Using MACE-MPA-0 within MACE 0.3.16, we calculated the density, Poisson's ratio and transverse speed of sound of 20 crystals that contain lead. The results are collected in the table.

| crystal | structure | density (g/cm³) | Poisson's ratio | transverse speed of sound (km/s) |
|---|---|---|---|---|
| Sc2PbB2O7 | R32 | 3.5 | 0.39 | 2.214 |
| NaLaPb2O6 | P4/mmm | 7.3 | 0.32 | 2.618 |
| NaLi2Pb | Heusler | 4.6 | 0.22 | 2.072 |
| GePbO4 | Cmmm | 7.8 | 0.30 | 3.099 |
| MgPbSeS | Pmm2 | 5.3 | 0.30 | 1.786 |
| PbAs2O6 | P-31m | 6.3 | 0.28 | 2.894 |
| CaRu2PbO6 | P4/mmm | 7.2 | 0.38 | 2.495 |
| CaNb2PbO6 | P4/mmm | 6.5 | 0.37 | 2.789 |
| Au2PbO4 | I4_1/a | 10.8 | 0.29 | 1.737 |
| PbZrO3 | cubic perovskite | 7.7 | 0.30 | 3.088 |
| GePb | zinc blende | 7.2 | 0.34 | 1.227 |
| ZrSiPb2O6 | Amm2 | 7.4 | 0.31 | 2.174 |
| Ba2ZrPbO6 | P4/mmm | 7.0 | 0.27 | 3.100 |
| Sr2SnPbO6 | Fm-3m | 6.7 | 0.36 | 2.409 |
| BaHf2PbO6 | Pmm2 | 9.0 | 0.28 | 2.969 |
| LiTbPb | half-Heusler | 8.4 | 0.22 | 1.982 |
| Pb2SO | R-3m | 8.6 | 0.44 | 1.037 |
| MgSnPbSe3 | P3m1 | 6.2 | 0.31 | 1.897 |
| Ba2SrPb3O9 | Pm | 7.7 | 0.39 | 1.705 |
| CaPb3 | Cu3Au type | 9.1 | 0.32 | 1.283 |

The density ranges from 3.5 g/cm³ for Sc2PbB2O7 to 10.8 g/cm³ for Au2PbO4. A comparison of the density with the transverse speed of sound yields no discernible pattern across this set. The density of NaLaPb2O6 (7.3 g/cm³) is close to that of GePb (7.2 g/cm³), whereas their transverse speed of sound values, 2.618 km/s and 1.227 km/s, are distinctly different.